The following table holds calculated electron affinity and band gap for 11 films with (001) faces. We run all calculations with PBE in CP2K. All structures come from a prior relaxation with PBEsol.

```
crystal         crystal structure             film  electron affinity (eV)  band gap (eV)
Ir2SbAsS2(001)               P2_1           17.7 Å                    4.49           0.46
LiMgN(001)                   Pnma           10.0 Å                    2.35           0.48
TiO2(001)                I4_1/amd           11.9 Å                    4.81           1.37
PbI2(001)                  rutile            7.1 Å                    4.05           1.64
CsBSe3(001)                P2_1/c            5.9 Å                    2.88           1.64
SiO2(001)                  rutile            4.0 Å                    5.06           1.97
Si(001)                   diamond  5.4 Å, H-capped                    3.31           2.10
BiVO4(001)                 I4_1/a           11.6 Å                    5.09           2.10
ZrTiO4(001)                I4_1/a           10.4 Å                    4.33           3.06
ZnWO4(001)                   P2/c            4.9 Å                    3.87           3.97
CaF2(001)                    Pnma            7.0 Å                    1.17           6.88
```

The table places BiVO4(001) at one end of the electron affinity range, with 5.09 eV, and CaF2(001) at the other, with 1.17 eV. Sorting by band gap does not bring the electron affinity values into any clear order. For the 5 crystals that contain oxygen, the mean electron affinity is 4.63 eV. For all others it is 3.04 eV.